Calculated volumes per atom of crystals that contain aluminium

The table lists the volumes per atom of 10 crystals that contain aluminium, calculated with PET-OMAD-S in UPET 0.3.1. The mean atomic mass column is derived from the formula, not from the calculations.

| crystal | structure | volume per atom (Å³) | mean atomic mass (u) |
|---|---|---|---|
| Al2Te3 | R3 | 30.9 | 87 |
| Al4SbAsP2 | R3m | 23.0 | 46 |
| CaAl2Ga2 | P-3m1 | 21.8 | 47 |
| Al5GaAs2P4 | Pm | 21.2 | 40 |
| Zr2AlRh4Bi | R-3m | 16.7 | 104 |
| Ti3Al5 | P4/mmm | 15.6 | 35 |
| Al6CuRu2 | C2/m | 13.8 | 48 |
| Ti2AlN | P6_3/mmc | 12.9 | 34 |
| Sc2Al2InN5 | C2/m | 10.3 | 33 |
| Na2LiAlH6 | Fm-3m | 9.7 | 9 |

The mean atomic mass and the volume per atom tend to rise together across the table. Compared with Al4SbAsP2, Zr2AlRh4Bi goes against the tendency. Its mean atomic mass is higher (104 u against 46 u), but its volume per atom is smaller (16.7 Å³ against 23.0 Å³). The volume per atom ranges from 9.7 Å³ for Na2LiAlH6 to 30.9 Å³ for Al2Te3.